Using FLEUR with PBE, we calculated the density of states near the Fermi level and Fermi velocity for 11 crystals that contain molybdenum. The table shows what came out. The geometries were not relaxed in this step, but earlier with PBEsol. The mean atomic mass simply follows from each formula and does not come from the calculations.

| crystal | DOS within 0.2 eV of the Fermi level (states/eV per atom) | mean atomic mass (u) | mean Fermi velocity (×10⁵ m/s) |
|---|---|---|---|
| AlMoC2 (P-6m2) | 0.233 | 36.7 | 7.7 |
| Mo2SiC (P-6m2) | 0.388 | 58.0 | 4.2 |
| TaMoC2 (R-3m) | 0.438 | 75.2 | 5.9 |
| MoB (Cmcm) | 0.439 | 53.4 | 5.9 |
| TaMo2 (P-3m1) | 0.505 | 124.3 | 7.3 |
| TaMoCO (P3m1) | 0.518 | 76.2 | 3.8 |
| TiMoN2 (P4/mmm) | 0.571 | 43.0 | 5.5 |
| NbMoN2 (R-3m) | 0.639 | 54.2 | 5.6 |
| NbMoAs2 (P-6m2) | 0.705 | 84.7 | 3.8 |
| TaRuWMo (F-43m) | 0.758 | 140.5 | 4.0 |
| TiNbMo2 (P2/m) | 1.131 | 83.2 | 4.0 |

The density of states near the Fermi level and the Fermi velocity mostly move in opposite directions here. Not every pair fits. TaMo2 has a density of states near the Fermi level of 0.505 states/eV per atom and Mo2SiC one of 0.388 states/eV per atom, so the density of states near the Fermi level of TaMo2 is higher, but the Fermi velocity of TaMo2 is higher: 7.3 ×10⁵ m/s, compared with 4.2 ×10⁵ m/s for Mo2SiC.

Likewise, NbMoN2 has a higher density of states near the Fermi level than TaMoCO (0.639 states/eV per atom and 0.518 states/eV per atom, respectively), while its Fermi velocity is higher (5.6 ×10⁵ m/s against 3.8 ×10⁵ m/s). The mean density of states near the Fermi level is 0.825 states/eV per atom for the 3 crystals that contain niobium and 0.481 states/eV per atom for those that do not. The highest density of states near the Fermi level belongs to TiNbMo2 (1.131 states/eV per atom). The lowest density of states near the Fermi level belongs to AlMoC2 (0.233 states/eV per atom).